## Point defects in crystals that contain zinc: maximum gap near the Fermi level and maximum atomic spin moment

Listed here are 12 point defects in crystals that contain zinc with their maximum gap near the Fermi level and maximum atomic spin moment, calculated at the PBE+D3 level using SIESTA. The geometry of each crystal comes from a prior relaxation with PBE.

| crystal | crystal structure | defect | max. gap near the Fermi level (eV) | max. spin moment of an atom (μB) |
|---|---|---|---|---|
| Zn3Ga2O6 | R3m | 16.7% N | 0.4 | 0.78 |
| MgZnO2 | P3m1 | 5.56% N, +0.8% biaxial strain in the (0001) plane | 1.1 | 0.63 |
| Mg5ZnO6 | C2/m | 8.33% N | 2.6 | 0.55 |
| MgZn2CdO4 | R3m | 6.25% N, +0.75% biaxial strain in the (0001) plane | 0.4 | 0.48 |
| Mg2Zn2CdO5 | R3m | Mg vacancy (site 1 of 2), cell of 29 atoms | 0.7 | 0.46 |
| Mg2Zn3O5 | R3m | Mg vacancy (site 1 of 2), cell of 29 atoms | 1.4 | 0.43 |
| LiZnN | half-Heusler | N interstitial, cell of 49 atoms | 0.4 | 0.43 |
| Mg2Zn5O7 | R3m | Zn vacancy (site 3 of 5), cell of 41 atoms | 1.2 | 0.41 |
| MgZnCdO3 | Cm | Cd vacancy (site 2 of 2), cell of 35 atoms | 1.0 | 0.38 |
| ZnCdO2 | P3m1 | Cd vacancy, cell of 35 atoms | 0.2 | 0.34 |
| ZnAl6SnN8 | Pm | O-doped, cell of 32 atoms | 1.1 | 0.29 |
| ZnGa2S4 | I-4 | Pb-doped, cell of 35 atoms | 1.3 | 0.18 |

Sorting the crystals by maximum atomic spin moment does not bring their maximum gaps near the Fermi level into any recognizable pattern. The maximum atomic spin moment ranges from 0.18 μB for Pb-doped ZnGa2S4 to 0.78 μB for Zn3Ga2O6 with 16.7% N. Crystals that contain oxygen, of which there are 9, average 0.50 μB in maximum atomic spin moment, while the others average 0.30 μB.